## Density of states near the Fermi level and formation energy in crystals that contain iridium

The density of states near the Fermi level and formation energy of 16 crystals that contain iridium were calculated with PBE in VASP and are tabulated below.

\begin{tabular}{lrrr}
\hline
crystal & structure & DOS within 0.2 eV of the Fermi level (states/eV per atom) & formation energy (eV/atom) \\
\hline
CuAgIrRu & P3m1 & 0.8 & 0.18 \\
PdIr2 & I4/mmm & 1.3 & 0.09 \\
CoIr & NiAs type & 1.4 & 0.04 \\
IrRu & Pmmn & 0.9 & -0.03 \\
PdIrGe2 & P2\_1 & 0.6 & -0.23 \\
SrIr2 & cubic Laves & 1.1 & -0.26 \\
Ir3Sn2S2 & R-3m & 0.4 & -0.26 \\
TiCu2Ir & F-43m & 0.7 & -0.27 \\
Al4CuIr & P4/mmm & 0.4 & -0.36 \\
Co2IrSi6 & Immm & 0.4 & -0.47 \\
Ti4CrFe2Ir & R3m & 0.6 & -0.48 \\
ZrGa3Ir4 & Im-3m & 0.6 & -0.48 \\
PtIrSiGe & P2\_1/m & 0.2 & -0.58 \\
ZrHfIr6B & P4mm & 0.4 & -0.75 \\
IrO2 & P4\_2/mnm & 0.5 & -0.80 \\
Hf2CoIr3Si4 & C222 & 0.4 & -0.82 \\
\hline
\end{tabular}

In most cases the density of states near the Fermi level is higher where the formation energy is higher. The tendency does not hold for Ir3Sn2S2 and Ti4CrFe2Ir: the formation energy of Ir3Sn2S2 is higher (−0.26 eV/atom against −0.48 eV/atom), while its density of states near the Fermi level is lower (0.4 states/eV per atom against 0.6 states/eV per atom). PtIrSiGe has the lowest density of states near the Fermi level (0.2 states/eV per atom), and CoIr the highest (1.4 states/eV per atom). For the 3 crystals that contain silicon, the mean density of states near the Fermi level is 0.3 states/eV per atom, against 0.7 states/eV per atom for the others.